Computed electron–phonon coupling constant, lattice parameter b and lattice parameter a of crystals of space group Pmn2_1

For 10 crystals of space group Pmn2_1, the electron–phonon coupling constant, lattice parameter b and lattice parameter a given below were calculated with r2SCAN using the unnamed code. Unlike the other columns, the mean atomic mass comes directly from the formula, not from the calculations.

| crystal | electron–phonon coupling λ | b (Å) | a (Å) | mean atomic mass (u) |
|---|---|---|---|---|
| NiPdSi2 | 0.32 | 5.3830 | 3.3882 | 55 |
| NiPtSi2 | 0.31 | 5.3608 | 3.4912 | 77 |
| CoPtSiGe | 0.25 | 5.3333 | 3.4938 | 89 |
| NiPtSiGe | 0.32 | 5.4551 | 3.5414 | 89 |
| PdPtSiGe | 0.41 | 5.7385 | 3.5770 | 101 |
| TiPtSiGe | 0.31 | 5.6072 | 3.6297 | 86 |
| TiNiSi2 | 0.28 | 5.4906 | 3.7713 | 41 |
| PtSnSb | 0.36 | 5.5087 | 3.8129 | 145 |
| CuSnSb | 0.57 | 5.1512 | 4.0189 | 101 |
| AuSnSb | 0.41 | 5.3801 | 4.2549 | 146 |

Crystals with a higher mean atomic mass mostly have a larger electron–phonon coupling constant as well. CoPtSiGe and NiPdSi2 go against this tendency: CoPtSiGe has the higher mean atomic mass (89 u against 55 u), yet its electron–phonon coupling constant, 0.25, is smaller than that of NiPdSi2, 0.32. CuSnSb has the largest electron–phonon coupling constant in the table, 0.57, and CoPtSiGe the smallest, 0.25.